## Elastic constant C11 and Poisson's ratio for a set of crystals that contain hafnium

We consider 14 crystals that contain hafnium. Their elastic constant C11 and Poisson's ratio, given in the table, are results of PBEsol calculations carried out in VASP.

| crystal | structure | C11 (GPa) | Poisson's ratio |
|---|---|---|---|
| Hf3TaB8 | P6/mmm | 624.19 | 0.1611 |
| HfTaC2 | P4/nmm | 571.59 | 0.2038 |
| ZrHf3N4 | P-6m2 | 548.43 | 0.2389 |
| Hf2TaC2N | P3m1 | 536.41 | 0.2240 |
| Hf2NbCN2 | I4mm | 515.84 | 0.2427 |
| HfSiO4 | I4_1/a | 467.82 | 0.2992 |
| ZrHfO4 | P-4m2 | 387.15 | 0.3325 |
| HfRh3 | Cu3Au type | 356.66 | 0.2829 |
| BaSrHf2O6 | I-42m | 272.69 | 0.2425 |
| HfRuTe | half-Heusler | 253.11 | 0.3201 |
| SrHfS3 | cubic perovskite | 173.26 | 0.2893 |
| HfZnAu2 | Heusler | 168.15 | 0.4314 |
| Hf3Be | P6_3/mmc | 163.44 | 0.3262 |
| HfInAg2 | Heusler | 133.68 | 0.3900 |

Of the crystals in the table, Hf3TaB8 has the highest elastic constant C11, at 624.19 GPa, and HfInAg2 the lowest, at 133.68 GPa. On the whole, crystals with a higher elastic constant C11 have a lower Poisson's ratio.

Consider, as a counterexample, ZrHfO4 and SrHfS3. The elastic constant C11 is 387.15 GPa for ZrHfO4 and 173.26 GPa for SrHfS3, whereas the Poisson's ratio is 0.3325 and 0.2893, so the Poisson's ratio of ZrHfO4 is higher despite its higher elastic constant C11. A second exception is found in HfSiO4 and BaSrHf2O6: HfSiO4 has the higher elastic constant C11 (467.82 GPa against 272.69 GPa), yet its Poisson's ratio of 0.2992 is higher than that of BaSrHf2O6, which is 0.2425. Grouping the table, we obtain a mean elastic constant C11 of 577.40 GPa for the 3 crystals that contain tantalum and of 312.75 GPa for all others.